Table of density and effective electron mass, calculated with PBE in VASP 6.6.1, covering 10 crystals of 5 elements. Unlike the other columns, the mean atomic mass follows from the formula alone.

<table>
<tr><th>crystal</th><th>density (g/cm³)</th><th>mean atomic mass (u)</th><th>electron mass (mₑ)</th></tr>
<tr><td>BaSr2Hf4PbO12 (I4/mmm)</td><td>8.25</td><td>71.29</td><td>0.80</td></tr>
<tr><td>Zr2Zn4SiGeN8 (P1)</td><td>5.44</td><td>41.05</td><td>0.39</td></tr>
<tr><td>ScAl4GaIn2N8 (Cm)</td><td>4.67</td><td>35.27</td><td>0.23</td></tr>
<tr><td>Mg4Si2GeSnN8 (P1)</td><td>3.97</td><td>28.55</td><td>0.30</td></tr>
<tr><td>ScInSiGeO7 (C2)</td><td>4.45</td><td>33.86</td><td>0.43</td></tr>
<tr><td>NaH6SeO6F (R3)</td><td>2.71</td><td>14.87</td><td>0.90</td></tr>
<tr><td>BaSrCa2N2Cl2 (R3m)</td><td>3.72</td><td>50.50</td><td>0.83</td></tr>
<tr><td>NaLiCuW2O8 (P1)</td><td>6.26</td><td>45.32</td><td>1.31</td></tr>
<tr><td>Al2In2SbAs2P (P1)</td><td>4.50</td><td>73.27</td><td>0.05</td></tr>
<tr><td>Al2GaIn3Cu6O12 (P-31m)</td><td>5.80</td><td>43.39</td><td>0.49</td></tr>
</table>

NaLiCuW2O8 has the largest effective electron mass, at 1.31 mₑ. Al2In2SbAs2P has the smallest, at 0.05 mₑ. In this table the effective electron mass and the density show no clear relation. The 4 crystals that contain indium have a mean effective electron mass of 0.30 mₑ, the others one of 0.76 mₑ. Volumes from PBE tend to be a little too large, which makes the densities a little too low.